### Minimum direct gaps of crystals that contain indium

Using PBEsol as implemented in VASP, we computed the minimum direct gaps of 8 crystals that contain indium, and the table shows them side by side. The mean atomic mass is not a calculated result. It follows directly from the chemical formula.

| crystal | structure | mean atomic mass (u) | minimum direct gap (eV) |
|---|---|---|---|
| InF3 | P321 | 42.95 | 3.890 |
| LiInCl2 | P4/mmm | 48.16 | 2.578 |
| In2Ag3BiO6 | C2/m | 71.52 | 2.052 |
| Sc2Al2InN5 | Immm | 32.87 | 1.520 |
| NaLiIn2Se4 | C222_1 | 71.93 | 1.462 |
| MgGaInTe4 | I-4 | 102.75 | 1.185 |
| NaInPI | R3m | 73.92 | 1.145 |
| AlInSe3 | Cm | 75.74 | 1.091 |

The largest minimum direct gap in the table belongs to InF3, at 3.890 eV, and the smallest minimum direct gap to AlInSe3, at 1.091 eV. Where the mean atomic mass is higher, the minimum direct gap is usually smaller. LiInCl2 and Sc2Al2InN5 do not fit the pattern. The mean atomic mass of LiInCl2, 48.16 u, is higher than that of Sc2Al2InN5, 32.87 u, but its minimum direct gap is larger: 2.578 eV versus 1.520 eV.